Data memo: maximum gap near the Fermi level and change in volume per atom of point defects in crystals that contain selenium

This table collects maximum gap near the Fermi level and change in volume per atom for 16 point defects in crystals that contain selenium, all obtained from rev-vdW-DF2 calculations in VASP.

```
crystal     crystal structure                      defect  max. gap near the Fermi level (eV)  change in volume (%)
WMoSe2S2                P-6m2  Cl-doped, cell of 24 atoms                                 0.4                   0.7
Pb4Se3S                  Pmm2                     8.33% I                                 0.3                   1.6
WTeSe                    Pnnm  Sb-doped, cell of 24 atoms                                 0.7                  −0.5
GeSb2Se4                  R3m  Sn-doped, cell of 28 atoms                                 0.2                  −0.8
ZrSnSe3S                 P3m1  Al-doped, cell of 24 atoms                                 0.2                  −2.1
W4Te2SeS5                  Cm                    12.5% Ta                                 0.4                   0.3
CdPbSeS                  P3m1  Ag-doped, cell of 36 atoms                                 0.4                  −0.8
Ga3InSe4                 P3m1  Te-doped, cell of 32 atoms                                 0.4                   1.5
Mo4TeSe3S4                 Pm                    12.5% Nb                                 0.5                   0.2
Sn4Se5S3                   Cm  Bi-doped, cell of 24 atoms                                 0.3                   0.9
Mo2TeSe3                 Imm2                    12.5% Bi                                 0.2                   4.6
MoTeSe                 P6_3mc  Sb-doped, cell of 24 atoms                                 0.6                  −1.0
WMoSe4                  P-6m2  As-doped, cell of 24 atoms                                 0.6                  −0.9
PbSe                     Cmcm  Sb-doped, cell of 24 atoms                                 0.4                   0.9
Mo2Te3Se                 P3m1  Br-doped, cell of 24 atoms                                 0.5                  −1.0
Ga2In2Se3S               P3m1  Mn-doped, cell of 32 atoms                                 0.2                  −1.4
```

In this table, the maximum gap near the Fermi level and the change in volume per atom show no clear relation. The change in volume per atom is largest for Mo2TeSe3 with 12.5% Bi, at 4.6 %, and smallest for Al-doped ZrSnSe3S, at −2.1 %.